This section turns to 8 point defects in crystals that contain germanium, whose gap between filled and empty levels and maximum atomic spin moment were computed with LDA as implemented in GPAW 26.7.0 and are listed in the table that follows. The calculations start from crystal structures that had already been relaxed with PBE.

| crystal | crystal structure | defect | gap between filled and empty levels (eV) | max. spin moment of an atom (μB) |
|---|---|---|---|---|
| Ge3N4 | P31c | C-doped, cell of 28 atoms | 0.679 | 0.25 |
| Si3GeO8 | C2 | 12.5% N | 0.567 | 0.30 |
| Si2GeO6 | C2 | 16.7% N | 0.270 | 0.30 |
| Si3Ge3N8 | P-6 | 6.25% C | 0.122 | 0.23 |
| SiGeO4 | Cc | 25% Al | 0.000 | 0.13 |
| Li6MoGeO8 | P2 | Li vacancy (site 5 of 6), cell of 31 atoms | 0.000 | 0.16 |
| Si5GeN8 | I-4 | N vacancy (next to 1 Ge and 2 Si), cell of 27 atoms | 0.000 | 0.16 |
| Ge2SiN4 | I-42d | Si vacancy, cell of 27 atoms | 0.000 | 0.25 |

As a rough tendency, rather than a strict rule, the maximum atomic spin moment is larger for those crystals whose gap between filled and empty levels is larger. C-doped Ge3N4 runs against this tendency: its gap between filled and empty levels of 0.679 eV is larger than that of Si2GeO6 with 16.7% N (0.270 eV), yet its maximum atomic spin moment, 0.25 μB, is smaller than the 0.30 μB found for Si2GeO6 with 16.7% N.